Calculated density, formation energy, density of states near the Fermi level and volume per atom of crystals that contain silicon

You'll find 8 crystals that contain silicon listed below together with their density, formation energy, density of states near the Fermi level and volume per atom, each calculated with PBEsol using VASP 6.6.1.

```
crystal	structure	density (g/cm³)	formation energy (eV/atom)	DOS within 0.2 eV of the Fermi level (states/eV per atom)	volume per atom (Å³)
HfSi	NiAs type	8.80	-0.46	0.3	19.5
MnMo2Si	Heusler	8.45	-0.11	1.0	13.5
ZrNbSi2Ge2	C2	6.69	-0.57	0.3	16.0
TaNiSi4	R-3m	6.65	-0.28	0.4	14.6
FeRuSi4	R-3m	5.45	-0.37	0.5	13.7
SiSnC	C2/m	5.17	0.47	0.1	17.0
Si4Ge2SnC3	P3m1	4.49	0.37	0.1	15.2
Si7Sn3	I-4m2	3.86	0.12	0.1	23.8
```

If you compare two crystals, the one with the higher density of states near the Fermi level usually has the smaller volume per atom. There are exceptions, such as HfSi compared with Si4Ge2SnC3. The density of states near the Fermi level is higher for HfSi, at 0.3 states/eV per atom rather than 0.1 states/eV per atom, and yet the volume per atom is larger, at 19.5 Å³ rather than 15.2 Å³.